### Crystals of space group Imm2 that contain fluorine: calculated lattice parameter b, lattice parameter c and density

For 6 crystals of space group Imm2 that contain fluorine, we calculated the lattice parameter b, lattice parameter c and density with PBE, using the unnamed code, and the results are collected in the table below.

| crystal | b (Å) | c (Å) | density (g/cm³) |
|---|---|---|---|
| CsTlBrF2 | 9.75 | 7.5951 | 5.138 |
| CsTlIF2 | 9.73 | 7.9086 | 4.974 |
| CsTlClF2 | 9.69 | 7.4228 | 4.944 |
| CsInBrF2 | 9.47 | 7.4874 | 4.294 |
| CsAlBrF2 | 9.41 | 7.2030 | 2.947 |
| CsGaBrF2 | 9.15 | 7.3207 | 3.499 |

There is a broad tendency for the density to be higher in crystals whose lattice parameter b is larger. Compare CsAlBrF2 with CsGaBrF2. The lattice parameter b is larger for CsAlBrF2 (9.41 Å against 9.15 Å), but the density of CsAlBrF2 is lower (2.947 g/cm³ against 3.499 g/cm³). The density grows steadily along CsAlBrF2 2.947 g/cm³, CsGaBrF2 3.499 g/cm³, CsInBrF2 4.294 g/cm³, CsTlBrF2 5.138 g/cm³, in which only one element changes, each time to the next member down its group.

With PBE, calculated volumes are usually a little larger than measured ones, so the densities come out slightly low.